**Formation energy and minimum optical phonon frequency in crystals that contain vanadium**

This table holds formation energy and minimum optical phonon frequency of 7 crystals that contain vanadium. Each value is an r2SCAN result from the unnamed code.

<table>
<tr><th>crystal</th><th>structure</th><th>formation energy (eV/atom)</th><th>min. optical phonon at Γ (cm⁻¹)</th></tr>
<tr><td>Nb3VC2</td><td>P3m1</td><td>−0.568</td><td>85</td></tr>
<tr><td>TaVN2</td><td>Imm2</td><td>−1.314</td><td>283</td></tr>
<tr><td>V2Zn5In</td><td>C222</td><td>0.062</td><td>57</td></tr>
<tr><td>YV2GaO8</td><td>I-4</td><td>−2.657</td><td>−84</td></tr>
<tr><td>TaVO5</td><td>P-1</td><td>−2.737</td><td>73</td></tr>
<tr><td>V2Zn5Fe</td><td>P-4m2</td><td>0.111</td><td>72</td></tr>
<tr><td>VWSi4</td><td>P4/mmm</td><td>−0.362</td><td>199</td></tr>
</table>

Sorting by formation energy does not bring out any clear order in minimum optical phonon frequency. Of all entries, V2Zn5Fe shows the highest formation energy (0.111 eV/atom) and TaVO5 the lowest (−2.737 eV/atom). Phonon frequencies below zero in the table are imaginary ones. Their presence means that this form of the structure is not stable.